Listed here are work function, density of states near the Fermi level and mean nearest-neighbour distance for 6 films that contain bismuth. They were obtained from calculations with SIESTA 5.4.2 at the vdW-DF-cx level.

| crystal | crystal structure | film | work function (eV) | DOS within 0.2 eV of the Fermi level (states/eV per atom) | mean nearest-neighbour distance (Å) |
|---|---|---|---|---|---|
| SrBi3(111) | Cu3Au type | 5.8 Å | 3.451 | 0.69 | 3.35 |
| YBi(110) | rock salt | 11.0 Å | 3.636 | 0.33 | 3.08 |
| LuBi(001) | rock salt | 18.4 Å | 3.921 | 0.15 | 3.05 |
| Ga2BiSb(100) | – | 11 Å, Bi at the surface | 3.803 | 0.33 | 2.89 |
| GaBi(110) | zinc blende | 6.7 Å | 4.078 | 0.13 | 2.78 |
| VAlBi(0001) | P3_112 | 7.2 Å | 3.938 | 0.84 | 2.72 |

There is a tendency for the work function to be smaller in crystals whose mean nearest-neighbour distance is larger, with some exceptions. A counterexample is LuBi(001) against Ga2BiSb(100): its mean nearest-neighbour distance is larger (3.05 Å against 2.89 Å), but its work function of 3.921 eV is larger than the 3.803 eV of Ga2BiSb(100).